## Computed work function and density of states near the Fermi level of selected films with (001) faces that contain silicon

We calculated the work function and density of states near the Fermi level of 11 films with (001) faces that contain silicon with r2SCAN, using the unnamed code. The results are collected in the table.

| crystal | crystal structure | film | work function (eV) | DOS within 0.2 eV of the Fermi level (states/eV per atom) |
|---|---|---|---|---|
| Ti2MoSi6(001) | C222 | 6.5 Å | 3.632 | 0.792 |
| NbWSi(001) | – | 10 Å, Si at the surface | 4.687 | 0.651 |
| CoNi2PtSi2Ge2(001) | – | 9 Å, Pt at the surface | 4.738 | 0.445 |
| CoNiSi4(001) | C2/m | 12.9 Å | 5.080 | 0.342 |
| NiSi(001) | P2_13 | 13.4 Å | 4.744 | 0.314 |
| Ni4PtSi5(001) | – | 14 Å, Pt at the surface | 4.751 | 0.305 |
| Ni3PdSi4(001) | – | 11 Å, Pd at the surface | 4.581 | 0.297 |
| CoNi2IrSi2Ge2(001) | – | 9 Å, Ir at the surface | 4.671 | 0.294 |
| PtSi(001) | Pnma | 12.0 Å | 4.835 | 0.277 |
| CoNi4Si5(001) | – | 14 Å, Co at the surface | 4.580 | 0.273 |
| AlPd4Si3(001) | – | 12 Å, Al at the surface | 4.095 | 0.254 |

No crystal in the table exceeds the density of states near the Fermi level of Ti2MoSi6(001), which is 0.792 states/eV per atom, and none falls below that of AlPd4Si3(001), which is 0.254 states/eV per atom. For this set of crystals, the work function and the density of states near the Fermi level appear to vary independently of each other. If we separate the 7 crystals that contain nickel from the rest, their mean density of states near the Fermi level is 0.324 states/eV per atom, against 0.494 states/eV per atom for the rest. The work function hardly differs between NbWSi(001) (4.687 eV) and CoNi2IrSi2Ge2(001) (4.671 eV), while the density of states near the Fermi level does: 0.651 states/eV per atom for NbWSi(001), 0.294 states/eV per atom for CoNi2IrSi2Ge2(001).